### Crystals of space group Pmm2: densities

Calculations with PBE in VASP 6.6.1 give the densities of the 10 crystals of space group Pmm2 shown in the table. The mean atomic mass is not a calculated result but follows from the chemical formula.

```
crystal,density (g/cm³),mean atomic mass (u)
Al3BP4,2.4,26.96
Al2O3,3.5,20.39
Si8O15,4.0,20.20
Cd2TeSe5,4.3,93.41
AlGeSbH2,4.6,44.68
Ca2Sn2N,4.7,66.32
InB3As4,5.4,55.87
Zn3CdTe4,5.5,102.37
B4Sb3As,5.8,60.43
In3Sb,6.9,116.55
```

A higher mean atomic mass tends to go with a higher density. Cd2TeSe5 departs from this: its mean atomic mass is higher than that of InB3As4 (93.41 u against 55.87 u), yet its density is lower (4.3 g/cm³ against 5.4 g/cm³). That Cd2TeSe5 is less dense than InB3As4 while having heavier atoms follows from its volume per atom, 36.4 Å³ against 17.0 Å³. The density ranges from 2.4 g/cm³ for Al3BP4 to 6.9 g/cm³ for In3Sb. For the 3 crystals that contain aluminium, the mean density is 3.5 g/cm³, against 5.2 g/cm³ for the others.